Table of energy above the bulk and minimum direct gap, sheets that contain selenium

The table below lists the energy above the bulk and minimum direct gap of 12 sheets that contain selenium, calculated with r2SCAN+D3(BJ) in the unnamed code.

```json
[
  {"crystal": "In4TeSeS2", "form": "3 layers", "energy above the bulk (J/m²)": 0.239, "minimum direct gap (eV)": 1.3},
  {"crystal": "GaIn5Se6", "form": "single layer", "energy above the bulk (J/m²)": 0.256, "minimum direct gap (eV)": 2.1},
  {"crystal": "Ga3InSe4", "form": "single layer", "energy above the bulk (J/m²)": 0.260, "minimum direct gap (eV)": 2.4},
  {"crystal": "GaIn3Se3S", "form": "single layer", "energy above the bulk (J/m²)": 0.261, "minimum direct gap (eV)": 2.2},
  {"crystal": "Al2Se5", "form": "single layer", "energy above the bulk (J/m²)": 0.279, "minimum direct gap (eV)": 1.9},
  {"crystal": "AgBiP2Se6", "form": "single layer", "energy above the bulk (J/m²)": 0.293, "minimum direct gap (eV)": 1.9},
  {"crystal": "TiSn3SeS7", "form": "2 layers", "energy above the bulk (J/m²)": 0.312, "minimum direct gap (eV)": 0.8},
  {"crystal": "Bi3SbTe3Se3", "form": "2 layers", "energy above the bulk (J/m²)": 0.313, "minimum direct gap (eV)": 0.7},
  {"crystal": "GeSn2Se5S", "form": "2 layers", "energy above the bulk (J/m²)": 0.324, "minimum direct gap (eV)": 0.7},
  {"crystal": "Sb6Te4Se4S", "form": "2 layers", "energy above the bulk (J/m²)": 0.332, "minimum direct gap (eV)": 0.6},
  {"crystal": "Hf2TiSe4S2", "form": "2 layers", "energy above the bulk (J/m²)": 0.377, "minimum direct gap (eV)": 0.5},
  {"crystal": "SbSe2", "form": "4 layers", "energy above the bulk (J/m²)": 0.425, "minimum direct gap (eV)": 1.2}
]
```

On the whole, the energy above the bulk is lower where the minimum direct gap is larger, though the tendency is not strict. Comparing GaIn3Se3S with In4TeSeS2 gives a counterexample. The minimum direct gap is larger for GaIn3Se3S (2.2 eV against 1.3 eV), while the energy above the bulk is higher (0.261 J/m² against 0.239 J/m²). For the 3 entries that contain gallium, the minimum direct gap averages 2.2 eV. The remaining entries average 1.1 eV.